This entry collects elastic constant C44, Debye temperature, mean nearest-neighbour distance and bulk modulus of 15 crystals that contain platinum, each obtained with SevenNet-l3i5 in SevenNet 0.13.0.

```
crystal       structure  C44 (GPa)  elastic Debye temperature (K)  mean nearest-neighbour distance (Å)  bulk modulus (GPa)
BaPt4O8            R-3m         18                         262.01                                2.135               62.79
PtIrSi     half-Heusler         46                         239.83                                2.468              232.51
Al3CoNiPt          P4mm         66                         305.40                                2.500              180.78
MnCo9Pt2          P-3m1         72                         411.48                                2.513              184.00
MnNi9Pt2          P-3m1         56                         365.64                                2.535              196.33
Al3NiPtRu          P4mm         48                         298.36                                2.559              177.58
ThPt2Si2           Fmmm         62                         238.93                                2.600              153.95
Fe3Pt2           P4/mmm         37                         231.51                                2.607               75.54
CuPtIrRu           P4mm         73                         282.99                                2.681              189.76
Co2NiPt12          I4/m        111                         274.23                                2.721              257.32
MgPtSb     half-Heusler         34                         216.19                                2.753               88.43
MnPt3        Cu3Au type        109                         294.95                                2.782              217.72
GaPt3        Cu3Au type         68                         250.44                                2.790              216.73
TiPt3        Cu3Au type         82                         277.40                                2.794              236.22
Pt3Pb        Cu3Au type         42                         185.96                                2.924              170.14
```

The bulk modulus tends to follow the elastic constant C44: a higher elastic constant C44 usually comes with a higher bulk modulus. Compare MnCo9Pt2 with PtIrSi: the elastic constant C44 is 72 GPa against 46 GPa, while the bulk modulus is 184.00 GPa against 232.51 GPa, so the bulk modulus of MnCo9Pt2 is lower despite its higher elastic constant C44. Co2NiPt12 has the highest elastic constant C44 in the table (111 GPa), and BaPt4O8 has the lowest elastic constant C44 (18 GPa). The 3 crystals that contain cobalt have a mean elastic constant C44 of 83 GPa, the others one of 56 GPa.

Whether all of these crystals can be made is beyond what such calculations show. A few exist only as computed structures.